Properties of crystals of space group P-62m that contain nickel: density, density of states near the Fermi level and lattice parameter c

The following entries cover 9 crystals of space group P-62m that contain nickel. Their density, density of states near the Fermi level and lattice parameter c are calculated values, obtained with r2SCAN in VASP.

| crystal | density (g/cm³) | DOS within 0.2 eV of the Fermi level (states/eV per atom) | c (Å) |
|---|---|---|---|
| HfGaNi | 11.3 | 0.3 | 3.3794 |
| ZnNiAg | 9.0 | 0.4 | 3.8687 |
| NiRuSi | 8.5 | 1.0 | 2.8719 |
| ZrGaNi | 7.8 | 0.3 | 3.4422 |
| LaZnNi | 7.4 | 0.7 | 3.9083 |
| Zr6NiSn2 | 7.2 | 0.9 | 3.5490 |
| TiGaNi | 7.2 | 0.6 | 3.1571 |
| Zr6In2Ni | 7.1 | 1.2 | 3.4452 |
| Zr6NiGe2 | 7.0 | 1.0 | 3.5953 |

Sorting the crystals by density leaves the lattice parameter c without any clear pattern. In this table the largest lattice parameter c belongs to LaZnNi (3.9083 Å) and the smallest to NiRuSi (2.8719 Å). Descending a group in one element gives the series TiGaNi 3.1571 Å, ZrGaNi 3.4422 Å, HfGaNi 3.3794 Å, yet the lattice parameter c follows no single direction.